A comparison of maximum shift of a host atom and defect formation energy for point defects in crystals that contain phosphorus

The 11 point defects in crystals that contain phosphorus in the table below are compared by their maximum shift of a host atom and defect formation energy, which were computed with VASP at the PBE level.

```
crystal	crystal structure	defect	max. shift of a host atom (Å)	defect formation energy (eV)
AlInSbP	Pmm2	Al-on-In antisite, cell of 32 atoms	0.147	-0.39
Al2AsP	P-4m2	P-on-As antisite, cell of 32 atoms	0.065	-0.30
Sc2PBr3	P4/mmm	Br interstitial, cell of 25 atoms	0.728	0.01
Al2PN	R3m	N interstitial, +0.75% biaxial strain in the (0001) plane, cell of 29 atoms	1.239	0.49
ZnGeAsP	R3m	Zn interstitial, cell of 29 atoms	0.177	0.65
Al2Ga3As3P2	R3m	H interstitial, cell of 31 atoms	0.537	1.82
CdP2	Pna2_1	P interstitial, cell of 25 atoms	0.888	2.10
Ga2PN	P3m1	Ga vacancy (site 4 of 6), cell of 35 atoms	0.438	2.53
GaAlP2	P-4m2	P-on-Al antisite (site 1 of 2), cell of 24 atoms	0.035	2.95
Al2Ga3AsP4	Imm2	Al-on-P antisite (next to 3 Al and 1 Ga), cell of 30 atoms	0.183	3.87
Al4As3P	Cm	Al-on-P antisite (site 2 of 2), cell of 32 atoms	0.183	3.88
```

The maximum shift of a host atom ranges from 0.035 Å for the P-on-Al antisite in GaAlP2, which has the smallest maximum shift of a host atom, up to 1.239 Å for the N interstitial in Al2PN, which has the largest maximum shift of a host atom. Knowing the maximum shift of a host atom of a crystal in this table does not give a clear indication of its defect formation energy. If the table is split into the 5 crystals that contain arsenic and the others, the mean maximum shift of a host atom is 0.229 Å for the first group and 0.579 Å for the second. All defects considered here are neutral, and their energies refer to atoms exchanged with the pure elements.